## Calculated transverse speed of sound, shear modulus, longitudinal speed of sound and density for elemental crystals

For 9 elemental crystals, the transverse speed of sound, shear modulus, longitudinal speed of sound and density were calculated with WC in Quantum ESPRESSO. The results are listed in the table below.

```
crystal  structure  transverse speed of sound (km/s)  shear modulus (GPa)  longitudinal speed of sound (km/s)  density (g/cm³)
C         P6_3/mmc                             12.22                526.2                                18.0             3.52
C             Ia-3                             12.09                525.1                                17.5             3.59
W              bcc                              2.83                154.9                                 5.2            19.30
Ni             fcc                              3.39                107.3                                 6.3             9.34
Pd             fcc                              2.14                 55.1                                 4.8            12.02
V              bcc                              2.26                 33.2                                 6.1             6.52
Y              fcc                              2.27                 24.6                                 4.0             4.79
Au             fcc                              1.11                 23.6                                 3.3            19.11
La             fcc                              1.62                 17.7                                 2.8             6.73
```

With some exceptions, the crystals with higher longitudinal speeds of sound are also those with higher shear moduli. Ni and W run against this tendency. Although the longitudinal speed of sound of Ni is higher, 6.3 km/s as against 5.2 km/s, its shear modulus (107.3 GPa) is lower than that of W (154.9 GPa).